Crystals of space group P-4m2: calculated heat capacity at 300 K and bulk modulus

Calculated values of the heat capacity at 300 K and bulk modulus are reported here for 8 crystals of space group P-4m2. All calculations were carried out in VASP at the PBEsol level.

| crystal | isobaric heat capacity at 300 K (J/(K·mol of atoms)) | bulk modulus (GPa) |
|---|---|---|
| ZnCdTe2 | 24.32 | 45.7 |
| YScPt2Sb2 | 24.17 | 117.3 |
| Na2MgZnAs2 | 24.33 | 39.1 |
| GaInAs2 | 23.65 | 60.9 |
| InAlSb2 | 23.57 | 48.2 |
| AlIn3As4 | 23.47 | 58.8 |
| Nb2Fe2SbAs | 22.88 | 194.0 |
| Nb2FeRuSb2 | 23.28 | 184.3 |

For Nb2Fe2SbAs a bulk modulus of 194.0 GPa was obtained, the highest in the set, and for Na2MgZnAs2 one of 39.1 GPa, the lowest. A tendency is seen for the bulk modulus to fall as the heat capacity at 300 K rises: a higher heat capacity at 300 K mostly goes with a lower bulk modulus. This tendency is not followed by YScPt2Sb2 and InAlSb2. Although YScPt2Sb2 has the higher heat capacity at 300 K (24.17 J/(K·mol of atoms), compared with 23.57 J/(K·mol of atoms) for InAlSb2), its bulk modulus of 117.3 GPa is higher than the 48.2 GPa of InAlSb2. Among the crystals, 4 contain antimony. Their mean bulk modulus is 135.9 GPa, against 51.1 GPa for the remainder.